This table brings together 12 crystals of two elements and their band gaps. The numbers come from HSE06 calculations run in PySCF. Before these calculations, all structures were relaxed with PBE+D3(BJ). We did not calculate the mean atomic mass. It is simply worked out from the chemical formula.

```
crystal,structure,band gap (eV),mean atomic mass (u)
Sb2S3,R-3m,0.6,67.9
InSe,C2/m,1.1,96.9
MoSe2,P6_3/mmc,1.2,84.6
MoS2,R3m,1.3,53.4
ZrS2,CdI2 type,1.4,51.8
CuBr,P4/nmm,1.7,71.7
HfS2,CdI2 type,1.8,80.9
CdS,zinc blende,1.8,72.2
BiI3,P-31m,2.7,147.4
ScI3,P-31m,2.9,106.4
SnO2,CdI2 type,3.0,50.2
CdBr2,P-4m2,3.4,90.7
```

We looked for a connection between the band gap and the mean atomic mass in these data, but there is no clear one.